The maximum atomic spin moment and gap between filled and empty levels given here for 9 point defects in crystals that contain chromium are computed values. They come from r2SCAN+rVV10 calculations carried out with the unnamed code. The crystal structures were relaxed beforehand with r2SCAN.

```
crystal	crystal structure	defect	max. spin moment of an atom (μB)	gap between filled and empty levels (eV)
Cr2F5	C2/c	Cr vacancy (4-fold site), cell of 27 atoms	3.1	0.2
CrReO4	P-43m	3.12% N	3.2	0.0
LiCr3O8	Pnnm	Be-doped, cell of 48 atoms	2.3	0.0
CsCrS2	R-3m	Br-doped, cell of 28 atoms	3.1	0.1
NaCrS2	R-3m	S vacancy, cell of 27 atoms	2.8	0.3
CrAl3Cd2S8	R-3m	N interstitial, cell of 29 atoms	2.7	1.2
CrPb2O5	C2/m	O vacancy (site 3 of 4), cell of 31 atoms	0.8	0.4
TaCr3Ag2S8	R-3m	Cr-on-Ag antisite, cell of 28 atoms	3.6	0.0
Li2CrO4	Cmcm	25% V	0.3	0.0
```

Of all crystals listed, the Cr-on-Ag antisite in TaCr3Ag2S8 has the largest maximum atomic spin moment (3.6 μB). Li2CrO4 with 25% V has the smallest maximum atomic spin moment (0.3 μB). Maximum atomic spin moment and gap between filled and empty levels show no clear relation in this table. 4 crystals in the table contain oxygen. Their mean maximum atomic spin moment is 1.6 μB. The remaining crystals average 3.1 μB.